**Table of densities for crystals that contain nitrogen**

This table holds calculated densities for 6 crystals that contain nitrogen. The method is PET-OMat-S, the program UPET. The mean atomic mass follows directly from each formula.

```
crystal	mean atomic mass (u)	density (g/cm³)
ScAl3N4 (Cm)	22.7	3.26
Al2B2AsN3 (P3m1)	24.1	3.82
Sc3GaN4 (R-3m)	32.6	4.87
Y2AlN3 (Immm)	41.1	5.31
Zr2NbN3 (Cmcm)	52.9	7.46
GaIn3Sb2N2 (Pm)	85.7	6.12
```

As a rule, where the mean atomic mass is higher, the density is higher too. Compare GaIn3Sb2N2 with Zr2NbN3: mean atomic mass 85.7 u against 52.9 u, density 6.12 g/cm³ against 7.46 g/cm³. The mean atomic mass of GaIn3Sb2N2 is higher, and still its density is lower. Volume per atom explains the result: 23.240 Å³ for GaIn3Sb2N2 and 11.770 Å³ for Zr2NbN3. Since density is mean atomic mass over this volume, GaIn3Sb2N2 is less dense despite its heavier atoms. The highest density in the table belongs to Zr2NbN3, 7.46 g/cm³, the lowest to ScAl3N4, 3.26 g/cm³. The mean density is 4.13 g/cm³ among the 3 crystals that contain aluminium and 6.15 g/cm³ among the rest.